## Maximum shift of a host atom and outward shift of the neighbours of rhenium vacancies

The table lists the maximum shift of a host atom and outward shift of the neighbours of 9 rhenium vacancies, calculated with MACE-MPA-0 in MACE.

| crystal | crystal structure | defect | max. shift of a host atom (Å) | mean outward shift of neighbours (Å) |
|---|---|---|---|---|
| IrRe3 | I4/mmm | Re vacancy (site 2 of 2), cell of 31 atoms | 0.0 | -0.01 |
| ReB2 | P6_3/mmc | Re vacancy, cell of 23 atoms | 0.0 | 0.00 |
| VReB4 | P-6m2 | Re vacancy, cell of 23 atoms | 0.0 | -0.02 |
| Re3WB8 | Imm2 | Re vacancy (site 2 of 2), cell of 23 atoms | 0.0 | 0.02 |
| Re3MoO12 | Im-3m | Re vacancy, cell of 31 atoms | 0.1 | 0.10 |
| Re2C | P6_3/mmc | Re vacancy, cell of 23 atoms | 0.1 | 0.02 |
| Ti2ReB2 | P4/mbm | Re vacancy, cell of 29 atoms | 0.1 | 0.03 |
| ReMoTe2S2 | Imm2 | Re vacancy, cell of 23 atoms | 0.3 | -0.06 |
| Re2MoO9 | Cmmm | Re vacancy, cell of 23 atoms | 0.7 | -0.18 |

In this table, the outward shift of the neighbours and the maximum shift of a host atom show no clear relation. The outward shift of the neighbours ranges from -0.18 Å for the Re vacancy in Re2MoO9 to 0.10 Å for the Re vacancy in Re3MoO12.